Computed minimum direct gaps for crystals of three elements

This table holds minimum direct gaps for 10 crystals of three elements. The calculations used r2SCAN0 as implemented in VASP. Geometries were taken from an earlier relaxation with PBEsol. Mean atomic masses come from the formulas, not from the calculations.

| crystal | structure | mean atomic mass (u) | minimum direct gap (eV) |
|---|---|---|---|
| Ga2InAs3 | P3m1 | 79.84 | 1.59 |
| AlBSb2 | P-4m2 | 70.33 | 1.34 |
| Zn2TeS | P3m1 | 72.60 | 2.25 |
| KAuO2 | Cmcm | 67.02 | 4.72 |
| NbAlO4 | P-4m2 | 30.65 | 4.76 |
| HgZnTe2 | P-4m2 | 130.29 | 1.84 |
| Hf2GeO6 | C2 | 58.40 | 6.99 |
| CsCdF3 | cubic perovskite | 60.46 | 8.06 |
| HfTiO4 | I4_1/amd | 48.39 | 6.42 |
| PbTiO3 | cubic perovskite | 60.61 | 3.75 |

Across the table, the minimum direct gap ranges from 1.34 eV for AlBSb2 to 8.06 eV for CsCdF3. Where the mean atomic mass is higher, the minimum direct gap is usually smaller. CsCdF3 and NbAlO4 break the trend. With 60.46 u, the mean atomic mass of CsCdF3 is higher than the 30.65 u of NbAlO4. The minimum direct gap of CsCdF3 is larger, though: 8.06 eV against 4.76 eV. This also happens for HgZnTe2 and AlBSb2. HgZnTe2 has the higher mean atomic mass, 130.29 u compared with 70.33 u. Still, the minimum direct gap of HgZnTe2 is larger, 1.84 eV compared with 1.34 eV. Of the crystals, 5 contain oxygen. Their mean minimum direct gap is 5.33 eV, against 3.02 eV for the others.